For 8 crystals that contain zirconium, the table reports density, formation energy and mean nearest-neighbour distance as obtained from calculations with PBEsol. These calculations were carried out in Quantum ESPRESSO. The column of mean atomic masses is derived from the formulas, not from the calculations.

```
crystal,structure,density (g/cm³),formation energy (eV/atom),mean nearest-neighbour distance (Å),mean atomic mass (u)
ZrTaNb2N4,P-6m2,10.0,-1.4685,2.192,64.3
CaZr3Pb2O9,Amm2,6.7,-2.7948,2.082,58.1
Li2ZrTi,Imma,3.2,0.1173,2.887,38.2
ZrS2,fluorite,4.4,-1.3612,2.680,51.8
Ba2ZrRuO6,P4/mmm,6.9,-2.6342,2.186,56.3
Zr3NbN4,Pm-3m,7.7,-1.7689,2.254,52.8
Ca4ZrO6,R-3c,3.9,-3.0974,2.175,31.6
Na2CaZrS4,Pc,3.0,-1.5787,2.598,38.2
```

The mean nearest-neighbour distance ranges from 2.082 Å for CaZr3Pb2O9 to 2.887 Å for Li2ZrTi. The data show a tendency for the mean nearest-neighbour distance and the formation energy to move together. A crystal with a larger mean nearest-neighbour distance mostly has a higher formation energy. A counterexample is found in Zr3NbN4 and ZrTaNb2N4. With 2.254 Å against 2.192 Å, Zr3NbN4 has the larger mean nearest-neighbour distance. With −1.7689 eV/atom against −1.4685 eV/atom, its formation energy is still lower than that of ZrTaNb2N4.